Calculated maximum zone-centre phonon frequency without LO shift, bulk modulus and volume per atom of crystals of space group P4/mmm that contain silicon

The table lists the maximum zone-centre phonon frequency without LO shift, bulk modulus and volume per atom of 9 crystals of space group P4/mmm that contain silicon, calculated with PET-OMat-S in UPET.

| crystal | max. phonon at Γ, no LO shift (cm⁻¹) | bulk modulus (GPa) | volume per atom (Å³) |
|---|---|---|---|
| TiNiSi2 | 391.7 | 144 | 12.819 |
| VNi2RuSi8 | 423.9 | 146 | 14.162 |
| ZrRuSi2 | 364.9 | 171 | 15.248 |
| TiTaSi2 | 375.8 | 133 | 16.831 |
| Mn2CdSi | 330.1 | 115 | 14.030 |
| HfNiSi2 | 330.2 | 134 | 14.337 |
| VW2MoSi8 | 421.4 | 199 | 13.453 |
| TaRu3Si2 | 401.6 | 241 | 13.699 |
| ZrNiSi2 | 356.1 | 130 | 14.560 |

The table shows a broad positive relation between maximum zone-centre phonon frequency without LO shift and bulk modulus: a higher maximum zone-centre phonon frequency without LO shift usually accompanies a higher bulk modulus. A deviation: TiNiSi2 has maximum zone-centre phonon frequency without LO shift 391.7 cm⁻¹ and bulk modulus 144 GPa, while ZrRuSi2 has maximum zone-centre phonon frequency without LO shift 364.9 cm⁻¹ and bulk modulus 171 GPa. Although the maximum zone-centre phonon frequency without LO shift of TiNiSi2 is higher, its bulk modulus is lower. Although VNi2RuSi8 and VW2MoSi8 nearly agree in maximum zone-centre phonon frequency without LO shift, at 423.9 cm⁻¹ and 421.4 cm⁻¹, their values of bulk modulus are distinct: 146 GPa and 199 GPa. Values of maximum zone-centre phonon frequency without LO shift along a group: TiNiSi2 391.7 cm⁻¹, ZrNiSi2 356.1 cm⁻¹, HfNiSi2 330.2 cm⁻¹. Each step down the group reduces the maximum zone-centre phonon frequency without LO shift. Of the crystals listed, VNi2RuSi8 has the highest maximum zone-centre phonon frequency without LO shift (423.9 cm⁻¹) and Mn2CdSi the lowest (330.1 cm⁻¹).